### Young's modulus, formation energy, electronic permittivity and static permittivity of crystals of space group P2_1/m

Using the unnamed code with PBEsol, Young's modulus, formation energy, electronic permittivity and static permittivity were calculated for 6 crystals of space group P2_1/m. The table gives the results.

| crystal | Young's modulus (GPa) | formation energy (eV/atom) | electronic relative permittivity | static relative permittivity |
|---|---|---|---|---|
| TiSnO3 | 68 | -2.3754 | 6.1 | 27.05 |
| Th2BrN2Cl | 112 | -2.1531 | 6.4 | 22.24 |
| La2Si2O7 | 110 | -3.2618 | 3.4 | 11.12 |
| Lu2Si2O7 | 168 | -3.2466 | 3.4 | 10.04 |
| CsAg2ICl2 | 11 | -0.9679 | 3.7 | 7.47 |
| ZrHfO4 | 193 | -3.5090 | 3.1 | 7.40 |

The Young's modulus ranges from 11 GPa for CsAg2ICl2 to 193 GPa for ZrHfO4. Broadly, where the formation energy is higher, the Young's modulus is lower. Th2BrN2Cl and TiSnO3 go against this: Th2BrN2Cl has the higher formation energy (-2.1531 eV/atom against -2.3754 eV/atom), yet its Young's modulus is higher, 112 GPa against 68 GPa.